### Calculated formation energy and effective electron mass of crystals that contain tin

The table lists the formation energy and effective electron mass of 10 crystals that contain tin, calculated with rev-vdW-DF2 in VASP. The mean atomic mass is not a calculated result. It follows from the formula.

```
crystal           formation energy (eV/atom)  mean atomic mass (u)  electron mass (mₑ)
Ge5Sn3TeSe7 (Pm)                      -0.298                    87               0.225
Ge3SnS4 (Pm)                          -0.438                    58               0.255
HfSn2SeS5 (Cm)                        -0.834                    73               0.570
HfSn2S6 (C2/m)                        -0.876                    68               0.666
HfSnS4 (P3m1)                         -1.117                    71               0.560
ZnCdSn2O4 (Imm2)                      -1.206                    60               0.919
GeSnO2 (Pmc2_1)                       -1.330                    56               0.406
ZnSn5O6 (P4mm)                        -1.390                    63               0.406
V2Sn3O8 (C2)                          -2.046                    45               1.581
HfSnO3 (R-3)                          -2.756                    69               0.976
```

Of all entries, V2Sn3O8 reaches the largest effective electron mass with 1.581 mₑ, while Ge5Sn3TeSe7 stays at 0.225 mₑ, the smallest value listed. There is a general tendency for the formation energy to be lower in crystals where the effective electron mass is larger. Compare HfSn2S6 and ZnSn5O6: the effective electron mass of HfSn2S6 is larger (0.666 mₑ against 0.406 mₑ), while its formation energy of -0.876 eV/atom is higher than the -1.390 eV/atom of ZnSn5O6.